The table below holds the band gaps of 9 crystals with the zinc-blende structure, obtained from PBE+D3(BJ) calculations performed in GPAW. All structures had been relaxed with PBE prior to these calculations. Unlike the other columns, the mean atomic mass comes directly from the formula, not from the calculations.

| crystal | mean atomic mass (u) | band gap (eV) |
|---|---|---|
| BeS | 21 | 4.0 |
| BeSe | 44 | 4.0 |
| HgSe | 140 | 0.0 |
| InSb | 118 | 0.0 |
| InBi | 162 | 0.0 |
| BAs | 43 | 1.3 |
| GaN | 42 | 1.7 |
| SiC | 20 | 1.4 |
| CdS | 72 | 1.0 |

A larger band gap mostly goes with a lower mean atomic mass. Compared with SiC, BeSe has a larger band gap, 4.0 eV against 1.4 eV, and nevertheless a higher mean atomic mass, 44 u against 20 u.